Crystals of space group P6/mmm that contain boron: formation energy and net spin moment per atom outside the frozen 4f shells

For 17 crystals of space group P6/mmm that contain boron, formation energy and net spin moment per atom outside the frozen 4f shells were calculated with PBE, using VASP. The results are collected below.

```
crystal	formation energy (eV/atom)	net moment per atom, without frozen 4f (μB)
PrNi4B	-0.41	0.00
PrFeCo3B	-0.22	0.74
SmCo4B	-0.25	0.62
Tm2Co7B3	-0.43	0.32
Er3Co5Ni6B4	-0.46	0.17
Dy3Co11B4	-0.37	0.38
Sm3Fe13B2	-0.12	1.44
Er3Ni13B2	-0.45	0.09
Pr3Co11B4	-0.25	0.40
Pr3Ni13B2	-0.35	0.07
Pr2Mn9B2C4	0.01	0.80
Tb3Co11B4	-0.36	0.39
SmMnCo3B	-0.26	0.00
Sm2Lu3Fe19B6	-0.27	1.12
DyNi4B	-0.50	0.00
Er3Co11B4	-0.39	0.38
Nd2Ni9B6	-0.33	0.00
```

The 3 crystals that contain iron have a mean net spin moment per atom outside the frozen 4f shells of 1.10 μB, the others one of 0.26 μB. A larger net spin moment per atom outside the frozen 4f shells tends to come with a higher formation energy. Compare Er3Co11B4 and SmMnCo3B. With 0.38 μB, the net spin moment per atom outside the frozen 4f shells of Er3Co11B4 is larger than the 0.00 μB of SmMnCo3B, yet its formation energy, −0.39 eV/atom, is lower than −0.26 eV/atom.